Properties of films with (11-20) faces: band gap, ionisation energy and electron affinity

For each of 8 films with (11-20) faces, the table records the band gap, ionisation energy and electron affinity as calculated with PBE in CP2K. The crystal structures had previously been relaxed with r2SCAN.

```
crystal           crystal structure    film  band gap (eV)  ionisation energy (eV)  electron affinity (eV)
CsLiS(11-20)               P6_3/mmc   8.5 Å            2.1                    3.56                     1.5
BaNa2S2(11-20)                P-3m1   6.8 Å            1.9                    4.14                     2.2
Al2O3(11-20)                    R3m   6.0 Å            4.1                    6.56                     2.4
Cd2HgTeS2(11-20)               P3m1   8.6 Å            1.3                    5.38                     4.1
MgCdS2(11-20)                  R-3m  15.2 Å            0.8                    5.18                     4.4
In2AsP(11-20)                   R3m   6.3 Å            0.6                    5.12                     4.5
HgSe(11-20)                wurtzite   8.9 Å            0.9                    5.45                     4.5
Al3AsPN(11-20)                 P3m1   5.5 Å            0.7                    5.31                     4.6
```

Of the crystals listed, Al2O3(11-20) has the largest band gap, at 4.1 eV, and In2AsP(11-20) the smallest, at 0.6 eV. There is a general tendency for the electron affinity to be smaller in crystals with a larger band gap. Compared with CsLiS(11-20), Al2O3(11-20) has the larger band gap (4.1 eV against 2.1 eV) and yet the larger electron affinity (2.4 eV against 1.5 eV).